Ran 6 palladium-doped crystals in the unnamed plane-wave code with r2SCAN+D3(BJ)-ATM. The table lists the resulting distance to the site's neighbours and gap between filled and empty levels.

```
crystal,crystal structure,defect,mean distance to neighbours (Å),gap between filled and empty levels (eV)
InCuSe2,I-42d,"Pd-doped, cell of 32 atoms",2.478,0.0
ZnS,zinc blende,"Pd-doped, cell of 32 atoms",2.392,0.0
MgCu2GeTe4,I-42m,"Pd-doped, cell of 32 atoms",2.618,0.0
SrTiO3,I4/mcm,"Pd-doped, cell of 40 atoms",1.978,1.5
K2PtCl4,P4/mmm,"Pd-doped, cell of 28 atoms",2.318,1.7
TiO2,I4_1/amd,"Pd-doped, cell of 30 atoms",1.979,2.0
```

As gap between filled and empty levels goes up, distance to the site's neighbours mostly goes down. A few rows do not fit. One case that does not fit: Pd-doped K2PtCl4 against Pd-doped SrTiO3. The gap between filled and empty levels of Pd-doped K2PtCl4 is larger (1.7 eV against 1.5 eV). Its distance to the site's neighbours is larger (2.318 Å against 1.978 Å).